Calculated values of minimum direct gaps for 20 crystals that contain fluorine follow. Method: HSE06@PBE, program: GPAW. The crystal structures had been relaxed with PBEsol before these calculations. Mean atomic mass needs no calculation. The formula fixes it. Not all of these crystals need be possible to make. Calculations like these cannot tell, and some of the crystals exist only on paper.

```
crystal       structure  minimum direct gap (eV)  mean atomic mass (u)
NaF           rock salt                     8.51                    21
KAsF6              R-3m                     7.45                    29
Ca3PF3            Pm-3m                     3.43                    30
CsKSiF6           F-43m                     9.43                    35
SrHF       half-Heusler                     5.96                    36
KAgF4            I4/mcm                     3.96                    37
LiAuF6              R-3                     4.34                    40
LiBiF6              R-3                     5.08                    41
InF3               Pnma                     5.41                    43
SrCdF4             R-3m                     6.68                    46
InOF               Fddd                     3.06                    50
Cs2GeF6           Fm-3m                     8.64                    50
Rb2InAgF6         Fm-3m                     3.60                    51
CsKHfF6            P3m1                     9.52                    52
Cs2NaInF6         Fm-3m                     7.85                    52
Ba2SrF6           P-3m1                     8.95                    53
Cs2NaBiF6        P4/mmm                     4.44                    61
HgF2             rutile                     3.22                    80
PbF2               Pnma                     5.77                    82
PbF2           P4_12_12                     5.57                    82
```

Knowing the mean atomic mass of an entry says little about its minimum direct gap in this table. Of all entries, CsKHfF6 reaches the largest minimum direct gap (9.52 eV), while InOF has the smallest (3.06 eV). The 5 crystals that contain caesium have a mean minimum direct gap of 7.98 eV, the others one of 5.40 eV.